### Exercise: maximum gap near the Fermi level and substitution energy for point defects in crystals that contain cadmium

This exercise uses 19 point defects in crystals that contain cadmium. Their maximum gap near the Fermi level and substitution energy come from calculations with PBEsol in VASP 6.6.1.

```
crystal     crystal structure                             defect  max. gap near the Fermi level (eV)  substitution energy (eV)
ZnCd2Te2Se               P3m1          N-doped, cell of 24 atoms                                 0.2                      3.14
ZnCdHg2Te4                I-4         Bi-doped, cell of 32 atoms                                 0.3                      1.70
Cd2TeSe                   R3m          P-doped, cell of 28 atoms                                 0.3                      1.74
LiCd5O3F5                 R3m         Ga-doped, cell of 28 atoms                                 0.4                     -1.63
Cd3HgSeS3                 R3m         Al-doped, cell of 32 atoms                                 0.4                     -1.19
CdSe              zinc blende         Al-doped, cell of 32 atoms                                 0.5                      0.23
Cd3HgS4                  Amm2         Ag-doped, cell of 32 atoms                                 0.5                      0.96
MgZnCdS3                 P3m1         Se-doped, cell of 24 atoms                                 0.5                      0.29
Cd3SeS2                    Cm          P-doped, cell of 36 atoms                                 0.7                      2.11
CdSiP2                  I-42d         Ni-doped, cell of 32 atoms                                 0.7                      1.75
AlCdAsSe                  R3m         Hg-doped, cell of 28 atoms                                 0.8                      2.01
MgZnCdO3               P2_1/m         Ga-doped, cell of 24 atoms                                 0.8                     -0.11
Cd2GeSnO6                  R3         In-doped, cell of 40 atoms                                 0.8                      2.30
CdGeP2                  I-42d         Mg-doped, cell of 32 atoms                                 0.9                     -0.84
MgCdS2                   R-3m         In-doped, cell of 28 atoms                                 1.1                      0.44
Al2CdS4                spinel          P-doped, cell of 28 atoms                                 1.8                      2.59
Li2ZnCdF6                  R3         Na-doped, cell of 40 atoms                                 3.7                      0.64
CdCl2                       –  Br-doped, sheet, cell of 36 atoms                                 3.9                      0.20
Ba3CdF8                    Pm          K-doped, cell of 24 atoms                                 4.9                      6.06
```

Of all the crystals, K-doped Ba3CdF8 has the highest substitution energy. It is 6.06 eV. At the other end stands Ga-doped LiCd5O3F5, with -1.63 eV. The substitution energy and the maximum gap near the Fermi level show no clear relation in this table. The defects are neutral. Their energies are for atoms exchanged with the pure elements.